Calculated elastic constant C11 and maximum zone-centre phonon frequency without LO shift for crystals that contain gallium

Listed here are 18 crystals that contain gallium together with their elastic constant C11 and maximum zone-centre phonon frequency without LO shift, which were obtained from SevenNet-0 calculations in SevenNet.

| crystal | structure | C11 (GPa) | max. phonon at Γ, no LO shift (cm⁻¹) |
|---|---|---|---|
| Ga5InSb6 | R3 | 59 | 180 |
| GaInS3 | R3c | 65 | 330 |
| LiGa2 | P6/mmm | 65 | 143 |
| Al3Ga2As5 | R3m | 110 | 308 |
| AlGaInP3 | P3m1 | 112 | 385 |
| Al3Ga2As4P | R3m | 116 | 392 |
| Zr6Ga2Pt | P-62m | 122 | 188 |
| BaAlGaH2O3 | P-62c | 125 | 1144 |
| GaFe6Bi | P-6m2 | 139 | 278 |
| Mn6GaPbC2 | P4/mmm | 179 | 580 |
| GaIn6N7 | R3m | 196 | 571 |
| Sr2GaAuO4 | P4/mmm | 215 | 454 |
| ScGa2InO6 | P3m1 | 236 | 659 |
| ScGa2InO6 | R3 | 287 | 613 |
| ScGaO3 | R32 | 316 | 631 |
| Al2GaInO6 | R3 | 337 | 662 |
| TiGa3N4 | Pm-3m | 342 | 413 |
| YGa4N5 | R-3m | 356 | 607 |

Among these crystals, BaAlGaH2O3 has the highest maximum zone-centre phonon frequency without LO shift, 1144 cm⁻¹, and LiGa2 the lowest maximum zone-centre phonon frequency without LO shift, 143 cm⁻¹. There is a general tendency for the elastic constant C11 to be higher where the maximum zone-centre phonon frequency without LO shift is higher. An exception is BaAlGaH2O3: its maximum zone-centre phonon frequency without LO shift (1144 cm⁻¹) is higher than that of TiGa3N4 (413 cm⁻¹), yet its elastic constant C11, 125 GPa, is lower than that of TiGa3N4 (342 GPa).